# Table of maximum atomic spin moments for crystals that contain manganese

The following table holds calculated values. It gives the maximum atomic spin moments for 10 crystals that contain manganese. The calculations used r2SCAN in VASP. All structures had already been relaxed with PBE+U. This is a different method from the one used for the values. Mean atomic mass comes directly from the formula. The calculations do not produce it.

| crystal | structure | mean atomic mass (u) | max. spin moment of an atom (μB) |
|---|---|---|---|
| Mn2In3TlO8 | R3m | 56.2 | 4.5 |
| VMnCuO4 | Cmcm | 33.3 | 4.5 |
| V2Mn2CrO8 | Cmce | 30.1 | 4.5 |
| Ba2MnTcO6 | I4/mmm | 52.3 | 4.4 |
| Li3Mn2AuO4 | Fddd | 39.2 | 4.2 |
| LiMn3Cr4O12 | Im-3 | 28.6 | 3.8 |
| MnTlGe2O6 | C2/c | 50.1 | 3.8 |
| Mn3Ni4SnO12 | Im-3 | 35.5 | 3.8 |
| MnBi2O6 | P4_2/mnm | 63.2 | 3.0 |
| LiLaMnO4 | P4/nmm | 37.8 | 2.8 |

Knowing the maximum atomic spin moment of a crystal here says little about its mean atomic mass.